## Summary of densities of states near the Fermi level across crystals of space group R-3m

Entries: 11 crystals of space group R-3m. Columns: densities of states near the Fermi level, as calculated with LDA in SIESTA 5.4.2. Structures were relaxed beforehand with r2SCAN. The atomic mass column is taken from the formula and was not calculated.

| crystal | DOS within 0.2 eV of the Fermi level (states/eV per atom) | mean atomic mass (u) |
|---|---|---|
| TiVN2 | 0.58 | 32 |
| Li3Ga2 | 0.18 | 32 |
| TiMoN2 | 0.55 | 43 |
| RuMoN2 | 0.71 | 56 |
| TaNb4N5 | 0.48 | 62 |
| CuPd | 0.47 | 85 |
| Zr2AlRh4Sb | 0.42 | 93 |
| PdRu | 1.39 | 104 |
| AgPd | 0.48 | 107 |
| In2TeSe | 0.49 | 109 |
| AuPd | 0.67 | 152 |

The density of states near the Fermi level is highest for PdRu and lowest for Li3Ga2, at 1.39 states/eV per atom and 0.18 states/eV per atom. Across these entries the density of states near the Fermi level and the mean atomic mass vary without a clear pattern between them. Going down the group in CuPd 0.47 states/eV per atom, AgPd 0.48 states/eV per atom, AuPd 0.67 states/eV per atom, the density of states near the Fermi level goes up at each step.